Computed elastic constant C11, Young's modulus and elastic constant C44 for crystals of three elements

Here are the elastic constant C11, Young's modulus and elastic constant C44 of 9 crystals of three elements, as obtained from PET-OMAD-S calculations with UPET.

```
crystal,structure,C11 (GPa),Young's modulus (GPa),C44 (GPa)
HfNb4N5,I4/m,519,365.6,88
Ta5VC6,P-3m1,510,416.8,213
Zr2VC3,P-3m1,463,414.5,189
Si7PbC8,F-43m,326,333.3,171
Hf3Bi2S3,P-62m,166,105.5,38
ScZn2Au,Heusler,131,110.8,80
Ca2MgS3,P-3m1,115,100.8,46
NaSbTe2,R-3m,57,41.4,19
AgAuI2,P3m1,48,16.6,5
```

There is a tendency for the elastic constant C44 to be higher where the Young's modulus is higher. The trend breaks for HfNb4N5 and Si7PbC8. Although HfNb4N5 has the higher Young's modulus of the two (365.6 GPa and 333.3 GPa), its elastic constant C44 is lower, at 88 GPa against 171 GPa.